Calculated mean nearest-neighbour distance, layer spacing and energy above the bulk of sheets that contain copper

I used VASP with rev-vdW-DF2 to calculate the mean nearest-neighbour distance, layer spacing and energy above the bulk of 16 sheets that contain copper. The table collects the results.

```
crystal,form,mean nearest-neighbour distance (Å),layer spacing (Å),energy above the bulk (J/m²)
AlCuSb4Te8,2 layers,2.8953,13.40,0.406
FeCuI4,2 layers,2.7310,6.63,0.249
CrCuTe2,3 layers,2.6327,6.07,0.434
AlCuSe2,2 layers,2.5018,6.50,0.343
CuSe,3 layers,2.4365,5.41,0.562
FeCuCl4,2 layers,2.3932,5.79,0.226
Cu2ReBr6,2 layers,2.3911,6.10,0.273
Cu2TeS,2 layers,2.3813,5.78,0.598
AlCuPBr,4 layers,2.3677,6.80,0.410
CuCl2,3 layers,2.2859,5.71,0.219
Cu2WS4,2 layers,2.2659,5.08,0.316
CuSn2O3,2 layers,2.1507,13.80,0.418
CuPbO2,4 layers,2.0612,4.15,0.689
CuSn3O4,2 layers,2.0589,4.83,0.331
CuSnO2,3 layers,2.0211,4.48,0.270
CuO2,2 layers,1.9342,3.96,0.513
```

The layer spacing of CuSn2O3, 13.80 Å, is the largest in the table, and that of CuO2, 3.96 Å, is the smallest. In most pairs of crystals, the one with the larger mean nearest-neighbour distance also has the larger layer spacing.

The tendency does not hold for CuSe and CuSn2O3. The mean nearest-neighbour distance of CuSe is larger (2.4365 Å against 2.1507 Å), but its layer spacing (5.41 Å) is smaller than that of CuSn2O3 (13.80 Å). For the crystals that contain aluminium, 3 in all, the layer spacing averages 8.90 Å, while the others average 5.98 Å.